This table covers 12 crystals that contain cobalt. Their mean nearest-neighbour distance and density of states near the Fermi level were obtained from calculations with LDA in the unnamed code.

| crystal | structure | mean nearest-neighbour distance (Å) | DOS within 0.2 eV of the Fermi level (states/eV per atom) |
|---|---|---|---|
| CoAuSn8 | C222 | 2.6607 | 0.38 |
| ScV2CoH6 | Amm2 | 1.6881 | 0.50 |
| YTi2CoH6 | Amm2 | 1.7862 | 0.47 |
| Cr3Co3Ir2 | P-6m2 | 2.4582 | 1.01 |
| CoGe | NiAs type | 2.3476 | 0.53 |
| Fe3Co4 | R-3m | 2.3721 | 1.56 |
| Co3PdSi4 | R3 | 2.3123 | 0.41 |
| CoPdTe4 | P2/m | 2.5322 | 0.42 |
| La2CoRuO6 | Fm-3m | 2.0568 | 0.54 |
| CoPdSi | P-62m | 2.3022 | 0.84 |
| Fe3CoB2 | Fmm2 | 2.0842 | 0.79 |
| Co2MoB4 | Immm | 1.9080 | 0.25 |

Knowing the mean nearest-neighbour distance of one of these crystals gives little indication of its density of states near the Fermi level. Fe3Co4 shows the highest density of states near the Fermi level in the table (1.56 states/eV per atom), while Co2MoB4 shows the lowest density of states near the Fermi level (0.25 states/eV per atom). Although their mean nearest-neighbour distance is almost equal (2.3476 Å for CoGe, 2.3721 Å for Fe3Co4), the two crystals differ markedly in density of states near the Fermi level, with 0.53 states/eV per atom and 1.56 states/eV per atom.